Here are 13 crystals that contain potassium, each with its band gap and mean nearest-neighbour distance. The numbers come from calculations with PBEsol, run in GPAW 26.7.0.

```json
[
  {"crystal": "KI (rock salt)", "band gap (eV)": 3.9, "mean nearest-neighbour distance (Å)": 3.50},
  {"crystal": "KLaHf2O6 (Amm2)", "band gap (eV)": 3.5, "mean nearest-neighbour distance (Å)": 2.18},
  {"crystal": "K2PtH4 (I4/mmm)", "band gap (eV)": 2.6, "mean nearest-neighbour distance (Å)": 1.98},
  {"crystal": "KBaHfNbO6 (F-43m)", "band gap (eV)": 2.4, "mean nearest-neighbour distance (Å)": 2.18},
  {"crystal": "CsKS (P4/nmm)", "band gap (eV)": 2.4, "mean nearest-neighbour distance (Å)": 3.20},
  {"crystal": "KCdCl3 (cubic perovskite)", "band gap (eV)": 1.7, "mean nearest-neighbour distance (Å)": 2.78},
  {"crystal": "K2GaTlBr6 (Fm-3m)", "band gap (eV)": 1.1, "mean nearest-neighbour distance (Å)": 2.87},
  {"crystal": "K2GaAgCl6 (Fm-3m)", "band gap (eV)": 0.6, "mean nearest-neighbour distance (Å)": 2.63},
  {"crystal": "K2CuAuO4 (Amm2)", "band gap (eV)": 0.5, "mean nearest-neighbour distance (Å)": 2.07},
  {"crystal": "K4MgNi3F12 (Im-3m)", "band gap (eV)": 0.4, "mean nearest-neighbour distance (Å)": 2.16},
  {"crystal": "CsKAgAuCl6 (P4_2/mmc)", "band gap (eV)": 0.0, "mean nearest-neighbour distance (Å)": 2.72},
  {"crystal": "KCuAs (P6_3/mmc)", "band gap (eV)": 0.0, "mean nearest-neighbour distance (Å)": 2.72},
  {"crystal": "KIn3 (Fm-3m)", "band gap (eV)": 0.0, "mean nearest-neighbour distance (Å)": 3.28}
]
```

Knowing the mean nearest-neighbour distance of a crystal here says little about its band gap. KLaHf2O6 and K4MgNi3F12 have nearly the same mean nearest-neighbour distance, 2.18 Å and 2.16 Å. Their band gap differs clearly, 3.5 eV against 0.4 eV.